## Comparison of work function and density of states near the Fermi level across films that contain zirconium

Calculations with vdW-DF-cx in SIESTA 5.4.2 were carried out for 8 films that contain zirconium, and the resulting work function and density of states near the Fermi level are tabulated below. The calculations were performed on structures previously relaxed with PBEsol.

```
crystal	crystal structure	film	work function (eV)	DOS within 0.2 eV of the Fermi level (states/eV per atom)
ZrTa2C3(10-10)	P-3m1	11.0 Å	4.101	0.277
ZrNiGe2(100)	Pmn2_1	7.8 Å	3.903	0.463
Zr2HfN3(10-10)	P-3m1	8.3 Å	3.403	0.482
ZrHfN2(11-20)	P-6m2	6.3 Å	3.265	0.562
ZrTiN2(11-20)	P-6m2	4.6 Å	3.012	0.664
Zr2NiPt(010)	Amm2	5.1 Å	3.429	0.771
Zr2Si(101)	I4/mcm	8.2 Å	3.012	0.860
ZrCo2Si2(100)	I4/mmm	3.7 Å	4.435	0.897
```

For the crystals listed here, the work function cannot be predicted from the density of states near the Fermi level in any clear way. Averaged over the 3 crystals that contain nitrogen, the work function comes to 3.227 eV, against 3.776 eV for the crystals that do not.